The table lists 9 films with (11-20) faces with their electron affinity and ionisation energy. All values were calculated with optB88-vdW in SIESTA. We did not relax the structures again. They had been relaxed with PBEsol before.

| crystal | crystal structure | film | electron affinity (eV) | ionisation energy (eV) |
|---|---|---|---|---|
| GaP(11-20) | wurtzite | 3.8 Å | 3.878 | 5.8 |
| GaBP2(11-20) | P3m1 | 5.2 Å | 5.218 | 5.3 |
| SrZrBi2(11-20) | R-3m | 8.6 Å | 3.488 | 3.5 |
| GaIn2P3(11-20) | P3m1 | 8.1 Å | 3.950 | 5.3 |
| MgSe(11-20) | wurtzite | 4.2 Å | 3.218 | 6.5 |
| Ga2InAs3(11-20) | P3m1 | 4.1 Å | 3.609 | 5.2 |
| Al2GaAs3(11-20) | P3m1 | 4.0 Å | 3.661 | 5.6 |
| ZrSiC2(11-20) | R3m | 6.6 Å | 2.866 | 3.6 |
| GaInSbAs(11-20) | P3m1 | 6.5 Å | 4.377 | 5.1 |

MgSe(11-20) has the highest ionisation energy in the table, 6.5 eV. SrZrBi2(11-20) has the lowest, 3.5 eV. For these crystals, the electron affinity and the ionisation energy do not seem to be related. The ionisation energy averages 5.4 eV over the 6 crystals that contain gallium. Over the other crystals it averages 4.5 eV.